The table holds 12 crystals that contain nickel. It lists their elastic constant C44 and formation energy. MACE 0.3.16 was used to compute these with MACE-MPA-0.

| crystal | structure | C44 (GPa) | formation energy (eV/atom) |
|---|---|---|---|
| Ni2SeS | R-3m | 53.36 | -0.17 |
| Co2NiPt | P4/mmm | 139.53 | -0.06 |
| Zn4CdNiAu2 | R-3m | 7.90 | -0.13 |
| CoNiPd | I4mm | 119.09 | 0.03 |
| CaCoNiAs2 | I-4m2 | 29.27 | -0.62 |
| FeNi2Rh | Heusler | 104.18 | 0.08 |
| AlNiWMo | F-43m | 57.88 | -0.01 |
| TiAlNiRu | P4mm | 82.90 | -0.65 |
| NdNiAuSi3 | P-6m2 | 18.81 | -0.40 |
| AlCoNiCu | P4mm | 104.79 | -0.13 |
| Fe2Co3Ni | P3m1 | 47.32 | 0.06 |
| NiCu2 | fluorite | 6.49 | 0.46 |

The formation energy does not follow the elastic constant C44 in any clear way here. The highest formation energy belongs to NiCu2, with 0.46 eV/atom. The lowest belongs to TiAlNiRu, with -0.65 eV/atom. These results do not tell us whether every crystal here can be made. Some of them exist only on paper.